**Tantalum vacancies in crystals that contain carbon: density of states near the Fermi level, maximum shift of a host atom and defect formation energy**

This page collects calculated density of states near the Fermi level, maximum shift of a host atom and defect formation energy for 12 tantalum vacancies in crystals that contain carbon. The calculations used PBEsol as implemented in VASP.

| crystal | crystal structure | defect | DOS within 0.4 eV of the Fermi level (states/eV per atom) | max. shift of a host atom (Å) | defect formation energy (eV) |
|---|---|---|---|---|---|
| TaNbCN | P3m1 | Ta vacancy, cell of 35 atoms | 0.5 | 0.249 | 2.58 |
| TaMoC2 | P-6m2 | Ta vacancy, cell of 35 atoms | 0.5 | 0.124 | 4.98 |
| TaVC2 | P4/mmm | Ta vacancy, cell of 31 atoms | 0.4 | 0.122 | 5.28 |
| TaC | P6_3mc | Ta vacancy (site 1 of 3), cell of 35 atoms | 0.4 | 0.145 | 4.48 |
| TaNbC2 | P2/m | Ta vacancy (site 1 of 2), cell of 23 atoms | 0.3 | 0.085 | 5.02 |
| ScTaC2 | Pmmn | Ta vacancy, cell of 31 atoms | 0.3 | 0.130 | 9.54 |
| Ta2NbC3 | P-3m1 | Ta vacancy, cell of 23 atoms | 0.3 | 0.111 | 4.71 |
| TiTa3C4 | P4/mmm | Ta vacancy (site 2 of 2), cell of 31 atoms | 0.3 | 0.070 | 4.98 |
| Ta3Nb2C5 | C2/m | Ta vacancy (site 2 of 2), cell of 29 atoms | 0.3 | 0.121 | 4.42 |
| HfTa2C3 | P-3m1 | Ta vacancy, cell of 23 atoms | 0.3 | 0.067 | 5.93 |
| TaSiC2 | R3m | Ta vacancy, cell of 27 atoms | 0.2 | 0.082 | 3.78 |
| HfTaC2 | R-3m | Ta vacancy, cell of 31 atoms | 0.2 | 0.064 | 6.15 |

Across the table the maximum shift of a host atom ranges from 0.064 Å for the Ta vacancy in HfTaC2 to 0.249 Å for the Ta vacancy in TaNbCN. Crystals with a larger maximum shift of a host atom mostly have a higher density of states near the Fermi level as well. The Ta vacancy in TaC and the Ta vacancy in TaMoC2 break the pattern. The Ta vacancy in TaC has the larger maximum shift of a host atom, 0.145 Å to 0.124 Å, but its density of states near the Fermi level is lower, 0.4 states/eV per atom to 0.5 states/eV per atom.

Energies of the neutral defects here are computed for atoms taken from or given to the pure elements.